Computed density and volume per atom of crystals of space group I4/m

We calculated the density and volume per atom of 8 crystals of space group I4/m with PET-OMat-S. The calculations were run in UPET, and the results are collected in the table below. Whether all of these crystals can be prepared is not something these calculations can answer. Some are known only from calculations.

```
crystal       density (g/cm³)  volume per atom (Å³)
Sr2CdWS6                 4.72                23.341
Ba2ZrSnO6                6.46                14.913
MgMoPb2O6                8.07                12.981
Sr2HfMnO6                6.65                12.600
Ta4NbC4                 12.94                12.332
Sc4InN5                  5.12                11.828
MnCrFe8Si2B4             6.94                 9.766
Li4RhH4                  2.81                 8.841
```

The volume per atom does not follow the density in any clear way across the crystals listed. Mean atomic mass divided by volume per atom gives the density. With u and Å³ as units, the factor 1.6605 turns this into g/cm³. Of the crystals listed, Sr2CdWS6 has the largest volume per atom, at 23.341 Å³, and Li4RhH4 has the smallest volume per atom, at 8.841 Å³.